Computed volume per atom and density for crystals of space group Pm-3m

The table below collects the volume per atom and density for 9 crystals of space group Pm-3m, computed with PET-OMAD-S in UPET. The mean atomic mass column isn't a calculated result, since it simply follows from the formula.

| crystal | mean atomic mass (u) | volume per atom (Å³) | density (g/cm³) |
|---|---|---|---|
| Sc4S3N | 36.3 | 15.5 | 3.875 |
| Na3IO | 42.4 | 20.4 | 3.442 |
| Ba3CaS4 | 72.5 | 29.9 | 4.023 |
| Na8SeO3 | 25.9 | 17.0 | 2.525 |
| TeSe7 | 85.0 | 22.8 | 6.198 |
| Mg8Si3Ge | 29.3 | 21.2 | 2.299 |
| Bi | 209.0 | 33.3 | 10.410 |
| TiNb3H8 | 27.9 | 7.5 | 6.160 |
| Sc4Sb3P | 72.0 | 23.0 | 5.208 |

As a rough rule in this table, a higher mean atomic mass goes along with a larger volume per atom, with some exceptions. Take Sc4S3N and Na8SeO3, though. The mean atomic mass of Sc4S3N is higher, 36.3 u to 25.9 u, but its volume per atom, at 15.5 Å³, is smaller than the 17.0 Å³ of Na8SeO3. Of all the crystals here, Bi gives the largest volume per atom, 33.3 Å³, and TiNb3H8 the smallest volume per atom, 7.5 Å³.